**Calculated gap between filled and empty levels and maximum atomic spin moment for point defects in crystals that contain oxygen**

The following table gathers the gap between filled and empty levels and maximum atomic spin moment of 17 point defects in crystals that contain oxygen. All values come from calculations with PBE+U, carried out in SIESTA. The starting point for these calculations was a set of structures already relaxed with PBEsol.

| crystal | crystal structure | defect | gap between filled and empty levels (eV) | max. spin moment of an atom (μB) |
|---|---|---|---|---|
| Mn2BiSbO6 | R3 | Sb-on-Mn antisite (site 2 of 2), cell of 30 atoms | 0.000 | 4.4 |
| CrHO2 | Cm | H interstitial, cell of 33 atoms | 1.244 | 3.6 |
| CrClO | – | Sn-doped, sheet, cell of 24 atoms | 0.494 | 3.0 |
| LuV4AgO12 | P-1 | O vacancy (site 6 of 6), cell of 35 atoms | 1.160 | 1.9 |
| Ni2SiO4 | spinel | 25% Ga | 0.000 | 1.7 |
| NiO | R-3m | Li-doped, cell of 28 atoms | 0.000 | 1.6 |
| LuScTi2O7 | C2 | 16.7% V | 1.523 | 0.9 |
| WO3 | ReO3 type | W vacancy, cell of 31 atoms | 0.000 | 0.8 |
| BaTiO3 | R3m | 16.7% N | 0.000 | 0.8 |
| NbVO5 | Cc | 5% N | 0.833 | 0.7 |
| BaSrTi2O6 | P4mm | Ti vacancy (site 1 of 2), cell of 29 atoms | 0.000 | 0.6 |
| TiO2 | Fd-3m | Cl-doped, cell of 24 atoms | 0.124 | 0.5 |
| Ba3SiO5 | I4/mcm | Sb-doped, cell of 36 atoms | 0.553 | 0.3 |
| Li4GeO4 | Cmcm | Sb-doped, cell of 36 atoms | 0.280 | 0.3 |
| Cu2O | Pn-3m | H interstitial, cell of 25 atoms | 0.018 | 0.3 |
| ZrHfTi2O8 | Pm | In-doped, cell of 24 atoms | 0.000 | 0.2 |
| CuPb2H4Cl2O4 | P4mm | Pb vacancy, cell of 25 atoms | 0.435 | 0.0 |

The maximum atomic spin moment ranges from 0.0 μB for the Pb vacancy in CuPb2H4Cl2O4 up to 4.4 μB for the Sb-on-Mn antisite in Mn2BiSbO6. In this table, the maximum atomic spin moment and the gap between filled and empty levels show no clear relation to each other.